We calculate the bulk modulus, Young's modulus and volume per atom of 14 crystals that contain chromium with MACE-MPA-0, using MACE 0.3.16, and collect the results below. Unlike the other columns, the mean atomic mass follows from the formula rather than from the calculations.

```
crystal	bulk modulus (GPa)	mean atomic mass (u)	Young's modulus (GPa)	volume per atom (Å³)
CrFe2B3 (Amm2)	233	32.69	425.5	7.977
CrFeCo2N4 (Cm)	84	35.22	98.9	9.538
Ta5CrC6 (Cmmm)	352	85.73	495.2	10.823
NbCr2WN2 (P4mm)	246	68.13	256.1	11.048
CrFeNi2 (P4mm)	188	56.31	214.1	11.276
CaMgCr4O8 (F-43m)	147	28.60	140.1	11.556
V2CrFe (Heusler)	239	52.43	264.6	12.100
NbCrSiC (Pmm2)	215	46.25	174.1	12.187
Cr2WSi6 (C222)	228	50.70	376.2	12.564
Cr3FeS8 (R-3)	90	39.03	169.8	14.965
K2NaCrF6 (Fm-3m)	40	26.72	63.5	15.289
Mn3Cr3Bi2 (P-6m2)	60	92.35	80.0	16.651
ZrCrAgS4 (Imma)	77	54.19	59.7	20.832
LaCrSi (P4/nmm)	55	73.00	44.8	21.039
```

LaCrSi has the largest volume per atom in the table, at 21.039 Å³, and CrFe2B3 the smallest, at 7.977 Å³. The volume per atom and the Young's modulus mostly move in opposite directions across the table. Cr2WSi6 and CrFeCo2N4 go the other way. Cr2WSi6 has the larger volume per atom, 12.564 Å³ against 9.538 Å³, and still its Young's modulus is higher, 376.2 GPa against 98.9 GPa. For the 5 crystals that contain iron, the volume per atom averages 11.171 Å³. The rest average 14.665 Å³.